Results for crystals of space group P6_3mc: band gaps

The table lists the band gaps of 8 crystals of space group P6_3mc, calculated with PBE in Elk. The crystal structures had been relaxed beforehand with PBEsol. The mean atomic mass follows directly from the composition and is not a calculated quantity.

| crystal | mean atomic mass (u) | band gap (eV) |
|---|---|---|
| LiBeSb | 45.9 | 0.830 |
| WN | 98.9 | 0.000 |
| SiSn | 73.4 | 0.357 |
| TaSn | 149.8 | 0.000 |
| TaSiC2 | 58.3 | 0.000 |
| ZnS | 48.7 | 2.252 |
| HfC | 95.3 | 0.000 |
| SnC | 65.4 | 0.919 |

A higher mean atomic mass mostly goes with a smaller band gap. The trend does not hold for SiSn compared with TaSiC2. With a mean atomic mass of 73.4 u against 58.3 u, SiSn still has the larger band gap, 0.357 eV against 0.000 eV. With PBE, calculated band gaps usually come out smaller than measured.